## Calculated effective hole mass and refractive index for crystals that contain silicon

The table below lists the effective hole mass and refractive index of 10 crystals that contain silicon, calculated with PBEsol in Quantum ESPRESSO.

```
crystal	hole mass (mₑ)	long-wavelength refractive index
SiO2 (Ama2)	4.405	1.49
SiGeO4 (C222_1)	2.591	1.61
TiSi2O6 (C222)	2.122	1.66
CaSi6N8 (Imm2)	1.510	2.15
SiGe3O8 (P2/m)	1.278	2.04
SiGeO4 (P-42_1m)	1.269	1.98
ZrSiGe4N8 (R3m)	0.788	2.76
SiC (wurtzite)	0.732	2.67
Ge2SiN4 (R3m)	0.683	2.52
ZnSiN2 (R-3m)	0.666	2.60
```

As a tendency, a higher refractive index went with a smaller effective hole mass in this table. Comparing CaSi6N8 with SiGeO4 (P-42_1m) gave an exception. CaSi6N8 had a higher refractive index, 2.15 against 1.98, and still an effective hole mass that was larger, 1.510 mₑ against 1.269 mₑ.

The trend also failed for ZrSiGe4N8 and Ge2SiN4. Although ZrSiGe4N8 had a higher refractive index than Ge2SiN4 (2.76 vs. 2.52), the effective hole mass of ZrSiGe4N8 (0.788 mₑ) was larger than that of Ge2SiN4 (0.683 mₑ). SiO2 came out with the largest effective hole mass, 4.405 mₑ, while ZnSiN2 had the smallest effective hole mass, 0.666 mₑ. The mean effective hole mass was 2.333 mₑ among the 5 crystals that contain oxygen and 0.876 mₑ among the rest.